# Log entry: distance to the site's neighbours and change in volume per atom of point defects in crystals that contain nitrogen

This entry collects distance to the site's neighbours and change in volume per atom of 16 point defects in crystals that contain nitrogen. We calculated everything with PET-OMAD-S, using UPET.

| crystal | crystal structure | defect | mean distance to neighbours (Å) | change in volume (%) |
|---|---|---|---|---|
| In7P5N2 | Cm | 10% Ge | 2.5744 | 0.9 |
| Zr2CN | P-6m2 | P-doped, cell of 32 atoms | 2.5403 | 3.1 |
| InN | rock salt | P-doped, cell of 32 atoms | 2.4993 | 4.0 |
| Hf4C3N | Pm-3m | 12.5% Y | 2.3702 | 2.9 |
| NbN | WC type | 5.56% Sn, +0.75% biaxial strain in the (0001) plane | 2.3583 | 0.9 |
| Al3Ga3PN5 | P1 | 20% S | 2.3458 | 10.9 |
| Ga2AsN | R3m | Si-doped, cell of 28 atoms | 2.3335 | -1.1 |
| Sc2Al2InN5 | R3m | Zn-doped, cell of 40 atoms | 2.2604 | -1.1 |
| Al7GaN8 | Cm | 6.25% Si | 2.2454 | 5.3 |
| Zr2Ti3N5 | I4/mmm | 20% C | 2.2224 | 1.6 |
| TaNb2CN2 | Immm | 25% Hf | 2.2086 | 1.3 |
| TaMoN2 | P3m1 | 25% C | 2.1879 | 1.4 |
| Ti2N | rutile | 12.5% Hf | 2.1619 | 3.4 |
| NbMoN2 | P-6m2 | V-doped, cell of 36 atoms | 2.1237 | -0.7 |
| TiMoN | Imma | O-doped, cell of 30 atoms | 2.1185 | 0.1 |
| HfTi3N4 | P4/mmm | 25% C | 2.1157 | 1.5 |

Of all crystals in the table, In7P5N2 with 10% Ge has the largest distance to the site's neighbours (2.5744 Å) and HfTi3N4 with 25% C the smallest distance to the site's neighbours (2.1157 Å). Sorting by change in volume per atom leaves the distance to the site's neighbours column without any clear trend. Mean distance to the site's neighbours: 2.4447 Å for the 3 crystals that contain indium, 2.2563 Å for all others.